## A table of effective electron mass, effective hole mass and mean nearest-neighbour distance for crystals that contain aluminium

Calculations with PBE in VASP provide the effective electron mass, effective hole mass and mean nearest-neighbour distance of the 16 crystals that contain aluminium gathered in the table below.

| crystal | electron mass (mₑ) | hole mass (mₑ) | mean nearest-neighbour distance (Å) |
|---|---|---|---|
| AlGa4As5 (I-4m2) | 0.029 | 0.1 | 2.4872 |
| Al5Ga3As7P (Cm) | 0.083 | 0.2 | 2.4579 |
| AlIn3P4 (P-43m) | 0.092 | 0.2 | 2.4696 |
| Al3GaInAs3P2 (Cm) | 0.096 | 0.2 | 2.4305 |
| AlInS3 (R32) | 0.126 | 0.7 | 2.4728 |
| Al5AsP3N (Cm) | 0.196 | 0.4 | 2.2105 |
| Al4SbAs2P (Pmm2) | 0.251 | 0.4 | 2.4642 |
| Y3ScAl6In2N12 (P31m) | 0.259 | 1.3 | 1.9781 |
| Y2ScAlN4 (R-3m) | 0.265 | 0.4 | 2.2793 |
| Al2O3 (Pbcn) | 0.355 | 1.0 | 1.8756 |
| Al5Sb2P3 (R3m) | 0.355 | 0.2 | 2.4440 |
| LuAl3O6 (Cm) | 0.367 | 3.5 | 1.8353 |
| MgAl4CdS8 (F-43m) | 0.448 | 0.9 | 2.4465 |
| Sc4AlIn2N7 (R3m) | 0.485 | 0.5 | 2.2361 |
| YScAl2O6 (P4/mmm) | 0.687 | 0.7 | 1.9911 |
| SrZrAl2O6 (P-3m1) | 1.898 | 1.5 | 1.9380 |

The mean nearest-neighbour distances range from 1.8353 Å for LuAl3O6 up to 2.4872 Å for AlGa4As5. A tendency can be seen between the two properties, in that a larger effective hole mass usually comes with a smaller mean nearest-neighbour distance.

A departure from this tendency is seen for AlInS3 and Al3GaInAs3P2. Of the two, AlInS3 has the larger effective hole mass, 0.7 mₑ compared with 0.2 mₑ, whereas its mean nearest-neighbour distance, 2.4728 Å, is larger than the 2.4305 Å of Al3GaInAs3P2. Another departure occurs between MgAl4CdS8 and Al5AsP3N. Here MgAl4CdS8 combines the larger effective hole mass, 0.9 mₑ as against 0.4 mₑ, with a mean nearest-neighbour distance of 2.4465 Å that is larger than that of Al5AsP3N (2.2105 Å).